Films that contain tellurium: calculated mean nearest-neighbour distance and surface energy

For 6 films that contain tellurium, the mean nearest-neighbour distance and surface energy were calculated with PET-OMat-S using UPET 0.3.1 and are given below.

```
crystal          crystal structure    film  mean nearest-neighbour distance (Å)  surface energy (J/m²)
ZrGeTe4(110)                Cmc2_1  11.5 Å                               2.7521                  0.509
Cd3HgTe4(010)                   Cm  11.5 Å                               2.8255                  0.137
Cd3TeSe2(11-20)               P3m1   4.5 Å                               2.6435                  0.178
GeSn4Te5(100)                   I4  19.7 Å                               2.9516                  0.170
Cd2SnTe3(100)               I4/mmm   6.6 Å                               3.0059                  0.350
ZnHg2Te3(010)                 Imm2  20.6 Å                               2.7408                  0.110
```

The largest mean nearest-neighbour distance belongs to Cd2SnTe3(100) (3.0059 Å). The smallest belongs to Cd3TeSe2(11-20) (2.6435 Å). In this table, the surface energy and the mean nearest-neighbour distance show no clear relation.